The table lists the calculated Young's modulus and Poisson's ratio of 9 crystals that contain oxygen, obtained with PET-OMat-S in UPET.

```
crystal    structure  Young's modulus (GPa)  Poisson's ratio
V2Mn2O7         C2/m                     80            0.362
HfNbO4            Pc                    230            0.310
InBO3           R-3c                    181            0.297
La2O3          P-4m2                    117            0.286
ZrHf2MoO8       Pmm2                    228            0.283
Na2CoPbO4       C2/m                    129            0.256
Sr2TiCrO6     P4/mmm                    232            0.254
V2NiSnO8        C2/m                    118            0.246
HfV2O6            C2                     19            0.142
```

The Young's modulus of these crystals shows no clear dependence on their Poisson's ratio. The Poisson's ratio of Na2CoPbO4 (0.256) is close to that of Sr2TiCrO6 (0.254), while the Young's modulus is 129 GPa and 232 GPa respectively.